Summary of mean nearest-neighbour distance, Debye temperature, shear modulus and longitudinal speed of sound across crystals of space group I4/mcm

For 8 crystals of space group I4/mcm, the table lists mean nearest-neighbour distance, Debye temperature, shear modulus and longitudinal speed of sound. These are calculated values, obtained with SevenNet-l3i5 in SevenNet 0.13.0.

| crystal | mean nearest-neighbour distance (Å) | elastic Debye temperature (K) | shear modulus (GPa) | longitudinal speed of sound (km/s) |
|---|---|---|---|---|
| FePb2 | 2.8913 | 113 | 10 | 2.8 |
| Th2Al | 3.1026 | 166 | 22 | 3.2 |
| In2Ni | 2.7252 | 207 | 23 | 3.6 |
| Al5Ru | 2.5703 | 357 | 29 | 6.1 |
| Ba3HfO5 | 2.3183 | 263 | 29 | 3.9 |
| Al5Ni | 2.5265 | 398 | 30 | 6.4 |
| Al5Co | 2.5097 | 420 | 34 | 6.4 |
| WAs2 | 2.5478 | 287 | 53 | 4.6 |

The table suggests that the shear modulus tends to be lower in crystals whose mean nearest-neighbour distance is larger, at least as a rule. The trend breaks down for WAs2 and Ba3HfO5. Although WAs2 has the larger mean nearest-neighbour distance of the two (2.5478 Å and 2.3183 Å), its shear modulus is higher than that of Ba3HfO5 (53 GPa and 29 GPa). The mean nearest-neighbour distance is largest for Th2Al, at 3.1026 Å, and smallest for Ba3HfO5, at 2.3183 Å. Although Al5Ni and WAs2 share nearly the same mean nearest-neighbour distance, 2.5265 Å against 2.5478 Å, the shear modulus of Al5Ni is 30 GPa and that of WAs2 is 53 GPa, a clear difference.